Crystals of space group C2: lattice parameter a and lattice parameter b

The values in the following table are the lattice parameter a and lattice parameter b of 8 crystals of space group C2. I obtained them from vdW-DF3-opt2 calculations carried out in Quantum ESPRESSO.

| crystal | a (Å) | b (Å) |
|---|---|---|
| Li2Ga2TeO3 | 8.8948 | 5.196 |
| Cu3Au2Sn | 9.0372 | 4.618 |
| Li2Ga2TeS3 | 11.9622 | 5.658 |
| ZnCu2SiSe2S2 | 11.9942 | 5.371 |
| Li2Ga2TeSe3 | 12.5084 | 5.895 |
| Li2ZnSiSe2S2 | 12.6011 | 5.367 |
| ZnAu2SiSe2S2 | 13.2027 | 5.073 |
| ZnAg2SiSe2S2 | 13.3398 | 5.376 |

Of the crystals listed, ZnAg2SiSe2S2 has the largest lattice parameter a, 13.3398 Å, and Li2Ga2TeO3 the smallest, 8.8948 Å. Between lattice parameter a and lattice parameter b there is no evident link in these data. In the series ZnCu2SiSe2S2 11.9942 Å, ZnAg2SiSe2S2 13.3398 Å, ZnAu2SiSe2S2 13.2027 Å a single element descends its group, and the lattice parameter a rises at some steps and falls at others. I compared the 5 crystals that contain selenium with the remainder. Their mean lattice parameter a is 12.7292 Å, that of the others 9.9647 Å.